## Calculated elastic constant C12 and maximum zone-centre phonon frequency without LO shift of crystals that contain germanium

Collected here are the elastic constant C12 and maximum zone-centre phonon frequency without LO shift of 16 crystals that contain germanium, as obtained from MACE-MPA-0 calculations in MACE.

| crystal | C12 (GPa) | max. phonon at Γ, no LO shift (cm⁻¹) |
|---|---|---|
| ZrHfGe2O8 (I-4m2) | 76 | 850.5 |
| Ge3Pb2C (P3m1) | 33 | 450.7 |
| Hf3Co3Si2Ge (P-6) | 129 | 388.6 |
| MgSi2GeN4 (I-4) | 115 | 862.5 |
| SrGe4 (I4/mmm) | 51 | 167.8 |
| MnCoIrGe (F-43m) | 210 | 229.8 |
| LiAlGe (half-Heusler) | 37 | 309.6 |
| ZrTa2Ge3 (P-3m1) | 76 | 225.1 |
| CaGe2Sn2 (P-3m1) | 51 | 137.4 |
| TaCo6Ge6 (P6/mmm) | 147 | 339.4 |
| CoNi3SiGe (P3m1) | 207 | 337.0 |
| Co3WSi3Ge (R3) | 140 | 379.8 |
| MgGeSn2O6 (R3) | 134 | 598.2 |
| Ti3Pt3Si2Ge (P-6) | 104 | 377.1 |
| Ga3Ge2 (P4/mbm) | 121 | 158.5 |
| Ni8Si7Ge (R3) | 139 | 362.4 |

Of all the entries, MgSi2GeN4 reaches the highest maximum zone-centre phonon frequency without LO shift and CaGe2Sn2 the lowest maximum zone-centre phonon frequency without LO shift, at 862.5 cm⁻¹ and 137.4 cm⁻¹ respectively. Judging from these values, elastic constant C12 and maximum zone-centre phonon frequency without LO shift are not related in any evident manner.